Crystals that contain gold and their formation energy and volume per atom

The numbers below are calculated, not measured. They give formation energy and volume per atom for 7 crystals that contain gold, from PBE runs in VASP. The mean atomic mass is not a result of the runs. It comes from the formula.

```
crystal             formation energy (eV/atom)  mean atomic mass (u)  volume per atom (Å³)
Nd3NiAu5 (R-3)                           -0.64                164.03                  22.4
In2CuAu (Cmmm)                           -0.06                122.54                  21.6
Ag2Au3Bi (R32)                            0.02                169.27                  20.2
Hf2InAuO6 (P4/mmm)                       -2.04                 76.48                  13.5
In2Au3 (P-3m1)                           -0.18                164.11                  22.0
AgAu4Pd (P-6m2)                           0.00                167.03                  17.8
La2MgAu2Sn (P3m1)                        -0.70                135.80                  26.8
```

Of all these crystals, Ag2Au3Bi has the highest formation energy and Hf2InAuO6 the lowest. The values are 0.02 eV/atom and -2.04 eV/atom. There is a rough trend. A higher formation energy mostly comes with a higher mean atomic mass. In2CuAu and Nd3NiAu5 go against this. In2CuAu has the higher formation energy of the two (-0.06 eV/atom against -0.64 eV/atom), but its mean atomic mass is lower: 122.54 u against 164.03 u.